Crystals that contain caesium compared by minimum direct gap, formation energy and volume per atom

Calculations with r2SCAN in VASP supplied the minimum direct gap, formation energy and volume per atom shown for the 9 crystals that contain caesium in this table. The mean atomic mass needs no calculation of this kind, since it is fixed by the formula of each crystal.

```
crystal               mean atomic mass (u)  minimum direct gap (eV)  formation energy (eV/atom)  volume per atom (Å³)
CsTaS3 (P6_3mc)                         82                      0.7                     -1.3609                  28.8
Cs2PtI6 (Fm-3m)                        136                      0.8                     -1.1346                  43.0
Cs2Se3 (Cmc2_1)                        101                      1.1                     -0.9963                  39.2
CsRbO (half-Heusler)                    78                      2.4                     -1.0717                  28.4
CsKAgSbCl6 (F-43m)                      61                      2.7                     -1.4589                  30.1
CsLiWO4 (I-4)                           55                      5.3                     -2.4333                  20.7
CsNaCl2 (Cmcm)                          57                      5.5                     -2.1474                  30.8
CsCN (Amm2)                             53                      5.7                     -0.4307                  25.6
CsClO4 (F-43m)                          39                      6.3                     -0.7429                  20.3
```

As a rule, though with exceptions, a crystal whose minimum direct gap is larger has a lower mean atomic mass. Among the crystals that break the pattern are Cs2PtI6 and CsTaS3, where a larger minimum direct gap for Cs2PtI6 (0.8 eV against 0.7 eV) goes with a higher mean atomic mass (136 u against 82 u). A mean minimum direct gap of 4.8 eV is found for the 3 crystals that contain chlorine, compared with 2.7 eV for all other entries.